**Computed effective hole mass and effective electron mass across crystals that contain indium**

Calculations with r2SCAN+D4 in VASP 6.6.1 give the effective hole mass and effective electron mass shown here. The set holds 8 crystals that contain indium. Before these calculations, the crystal structures had been relaxed with another method, PBE+D3(BJ). One column is different. The mean atomic mass comes from the formula, not from the calculations.

| crystal | structure | hole mass (mₑ) | mean atomic mass (u) | electron mass (mₑ) |
|---|---|---|---|---|
| GaInS2 | P-6m2 | 0.406 | 62.17 | 0.19 |
| InSbSe3 | R3m | 0.402 | 94.70 | 0.18 |
| Ga5InTe6 | Cm | 0.307 | 102.42 | 0.22 |
| In2SeS | P-3m1 | 0.251 | 85.17 | 0.13 |
| In4Se3S | Pmn2_1 | 0.238 | 91.03 | 0.12 |
| In4Se3S | P3m1 | 0.217 | 91.03 | 0.12 |
| GaInSe2 | R3m | 0.205 | 85.62 | 0.11 |
| InSe | R3m | 0.191 | 96.90 | 0.10 |

- The largest effective hole mass belongs to GaInS2 (0.406 mₑ). The smallest effective hole mass belongs to InSe (0.191 mₑ).
- As a rule, a larger effective electron mass goes with a larger effective hole mass. Some crystals may not follow it.
- Not every crystal fits. Ga5InTe6 has a larger effective electron mass than GaInS2 (0.22 mₑ against 0.19 mₑ), but a smaller effective hole mass (0.307 mₑ against 0.406 mₑ).